Here are 8 point defects in crystals that contain hydrogen with their gap between filled and empty levels and maximum atomic spin moment. These values come from PBE calculations run in VASP 6.6.1. Before these calculations, the structures had been relaxed with a different method, PBEsol.

```json
[
  {"crystal": "RbH", "crystal structure": "rock salt", "defect": "Rb vacancy, cell of 31 atoms", "gap between filled and empty levels (eV)": 0.00, "max. spin moment of an atom (μB)": 0.0},
  {"crystal": "Ca2HN", "crystal structure": "P-3m1", "defect": "H vacancy, cell of 35 atoms", "gap between filled and empty levels (eV)": 0.29, "max. spin moment of an atom (μB)": 0.0},
  {"crystal": "MgH2", "crystal structure": "Imma", "defect": "H vacancy (2-fold site), cell of 71 atoms", "gap between filled and empty levels (eV)": 1.06, "max. spin moment of an atom (μB)": 0.1},
  {"crystal": "BaHCl", "crystal structure": "P4/nmm", "defect": "H interstitial, cell of 25 atoms", "gap between filled and empty levels (eV)": 0.31, "max. spin moment of an atom (μB)": 0.1},
  {"crystal": "Mg3H2Cl4", "crystal structure": "I4/mmm", "defect": "Mg vacancy (4-fold site), cell of 35 atoms", "gap between filled and empty levels (eV)": 0.00, "max. spin moment of an atom (μB)": 0.1},
  {"crystal": "NaLi2H3", "crystal structure": "P-3m1", "defect": "Ca-doped, cell of 54 atoms", "gap between filled and empty levels (eV)": 0.00, "max. spin moment of an atom (μB)": 0.2},
  {"crystal": "MgAl2H8", "crystal structure": "–", "defect": "Cd-doped, sheet, cell of 44 atoms", "gap between filled and empty levels (eV)": 1.56, "max. spin moment of an atom (μB)": 0.3},
  {"crystal": "Cs2PtH6", "crystal structure": "Fm-3m", "defect": "Fe-doped, cell of 36 atoms", "gap between filled and empty levels (eV)": 0.00, "max. spin moment of an atom (μB)": 2.1}
]
```

If you compare the gap between filled and empty levels column with the maximum atomic spin moment column, there is no clear pattern between them in this set. Splitting the table helps here: 3 crystals contain magnesium, with a mean gap between filled and empty levels of 0.87 eV, while the others average 0.12 eV.